Each of the 11 point defects in crystals that contain oxygen in this table has its change in volume per atom and distance to the site's neighbours given, calculated with SevenNet-l3i5 in SevenNet 0.13.0.

```
crystal     crystal structure                      defect  change in volume (%)  mean distance to neighbours (Å)
ZnGa2O4                spinel  Cu-doped, cell of 28 atoms                  -0.1                            2.000
MgZnO2                     Pm  Cu-doped, cell of 24 atoms                   0.0                            2.033
Mg4ZnO5                  R-3m  Cl-doped, cell of 40 atoms                   4.0                            2.372
Ba2TaFeO6              P4/mmm                     4.17% N                  -0.1                            1.917
MnSnO3                    R3c  Ge-doped, cell of 40 atoms                  -1.9                            1.979
CdSnO3                   C2/m                     5.56% N                   1.0                            2.200
Al2CoO4                spinel  Ag-doped, cell of 56 atoms                   1.2                            2.131
Ta2VO6               P4_2/mnm  Nb-doped, cell of 36 atoms                   0.1                            2.023
HfO2                     Pbca                    12.5% Zr                   0.6                            2.178
Mg3Zn2HgO6                 C2   N-doped, cell of 36 atoms                   0.1                            2.011
CaAs2O6                 P-31m  Sn-doped, cell of 27 atoms                   3.5                            2.074
```

Crystals with a larger distance to the site's neighbours mostly have a larger change in volume per atom too. Compare CdSnO3 with 5.56% N and Sn-doped CaAs2O6. The distance to the site's neighbours of CdSnO3 with 5.56% N is larger, 2.200 Å against 2.074 Å, but its change in volume per atom is smaller: 1.0 % against 3.5 %.